Computed minimum optical phonon frequency, band gap and maximum zone-centre phonon frequency without LO shift for selected crystals of three elements

We calculated the minimum optical phonon frequency, band gap and maximum zone-centre phonon frequency without LO shift for 8 crystals of three elements with LDA in SIESTA. The results are given in the table.

```
crystal,min. optical phonon at Γ (cm⁻¹),band gap (eV),"max. phonon at Γ, no LO shift (cm⁻¹)"
SnPb2S3 (Immm),31.3,0.0,217.96
CsBrF (I4/mmm),37.5,2.4,307.96
PtSnTe4 (P-3m1),39.3,0.0,169.21
ScInS3 (P6_3/mmc),41.9,0.8,424.24
Zn7SeS6 (Imm2),44.7,2.0,370.77
Si2GeSn (R3m),61.0,0.0,390.39
LiAl2Ni (Heusler),225.2,0.0,494.23
TiNiGe (half-Heusler),255.3,0.7,295.63
```

In this table, the band gap and the maximum zone-centre phonon frequency without LO shift showed no clear relation to each other. Taking only the 3 crystals that contain tin, we obtained a mean band gap of 0.0 eV, compared with 1.2 eV for all others. Band gaps from LDA are usually underestimated compared with measurements.